The table below lists the volume per atom, Debye temperature and elastic constant C44 of 8 crystals with the Heusler structure, all of which I calculated with MACE-MPA-0 in MACE 0.3.16.

```
crystal  volume per atom (Å³)  elastic Debye temperature (K)  C44 (GPa)
Ca2LiIn                29.245                          267.7      25.06
Ca2LiTl                28.890                          220.2      24.73
Ca2LiGa                26.156                          314.6      26.43
ZrNbMo2                17.897                          219.3       4.32
TiRu2Sn                15.266                          460.7     126.26
FeRu2Sn                15.195                          374.9      98.01
InFeCo2                13.365                          383.9     110.04
TaAlFe2                12.926                          490.5     133.58
```

At the top of the range for Debye temperature is TaAlFe2 with 490.5 K, and at the bottom is ZrNbMo2 with 219.3 K. If I sort the crystals by Debye temperature, they come out in exactly the same order as when I sort them by elastic constant C44, without any exception. If I only take the 3 crystals that contain iron, the mean Debye temperature is 416.4 K. The other crystals give a mean of 296.5 K.